# Crystals of space group Pa-3 and their formation energy and lattice parameter a

For 9 crystals of space group Pa-3, the formation energy and lattice parameter a were calculated with SevenNet-0. The program used was SevenNet 0.13.0. The table below shows the results.

```
crystal	formation energy (eV/atom)	a (Å)
TiO2	-2.9083	4.88
SnO2	-1.5825	5.18
RuO2	-0.9620	4.90
PbO2	-0.8124	5.46
PdSb2	-0.3495	6.57
CoS2	-0.3483	5.51
CuBr	-0.2845	6.91
PtBi2	-0.2430	6.84
AlSb	-0.0704	7.61
```

The table shows a tendency for the lattice parameter a to increase with the formation energy. Some crystals do not fit this tendency. Compare RuO2 and SnO2. RuO2 has the higher formation energy, -0.9620 eV/atom against -1.5825 eV/atom. Its lattice parameter a, however, is smaller: 4.90 Å against 5.18 Å. Of all crystals in the table, AlSb has the highest formation energy and TiO2 the lowest.